Minimum direct gaps for a set of crystals that contain tin

Below are minimum direct gaps of 11 crystals that contain tin, calculated with G0W0@PBEsol using VASP. The crystal structures were relaxed beforehand with rev-vdW-DF2. Mean atomic masses come straight from the formulas, not from the calculations.

| crystal | structure | minimum direct gap (eV) | mean atomic mass (u) |
|---|---|---|---|
| SnPbSeS | Pm | 1.017 | 109.24 |
| BaSn3O4 | Cm | 1.245 | 69.68 |
| CdSnO2 | Cm | 2.242 | 65.78 |
| GeSnS2 | P2_1/m | 1.322 | 63.86 |
| ZnGeSn2O4 | Cm | 1.956 | 54.93 |
| MgSnS2 | P4mm | 1.962 | 51.78 |
| GeSnSe2 | Pmc2_1 | 1.159 | 87.32 |
| Sn2AsF | Pmn2_1 | 1.069 | 82.83 |
| PtSnS4 | P3m1 | 2.081 | 73.67 |
| Ge2Sn2Se3S | Pm | 1.098 | 81.46 |
| GeSnO2 | P4mm | 2.707 | 55.83 |

Of all entries, GeSnO2 has the largest minimum direct gap (2.707 eV) and SnPbSeS the smallest (1.017 eV). On the whole, minimum direct gap runs against mean atomic mass: where the mean atomic mass is higher, the minimum direct gap tends to be smaller.

Compare CdSnO2 with ZnGeSn2O4. CdSnO2 has the higher mean atomic mass, 65.78 u against 54.93 u, and still its minimum direct gap of 2.242 eV is larger than the 1.956 eV of ZnGeSn2O4. Similar mean atomic masses (54.93 u for ZnGeSn2O4, 55.83 u for GeSnO2) do not bring similar minimum direct gaps here: 1.956 eV against 2.707 eV. The mean minimum direct gap is 1.091 eV among the 3 crystals that contain selenium and 1.823 eV among the others.